**Calculated band gaps across crystals of space group P6_3/mmc**

For 8 crystals of space group P6_3/mmc, we calculate the band gaps with r2SCAN+D3(BJ), running the calculations in GPAW, and collect the results in the table below. We take the structures as relaxed with r2SCAN and do not relax them again. The mean atomic mass does not come from the calculations. It follows directly from the chemical formula.

| crystal | mean atomic mass (u) | band gap (eV) |
|---|---|---|
| SrAl2As2 | 58.3 | 0.46 |
| Ge | 72.6 | 0.26 |
| GaInSe3 | 84.3 | 0.00 |
| SrAl2Bi2 | 111.9 | 0.00 |
| GaInS3 | 56.1 | 0.30 |
| Ag | 107.9 | 0.00 |
| C | 12.0 | 4.78 |
| Sn | 118.7 | 0.00 |

Crystals with a larger band gap mostly have a lower mean atomic mass. Compare SrAl2As2 with GaInS3. The band gap is larger for SrAl2As2, 0.46 eV against 0.30 eV, and still the mean atomic mass of SrAl2As2 is higher: 58.3 u against 56.1 u.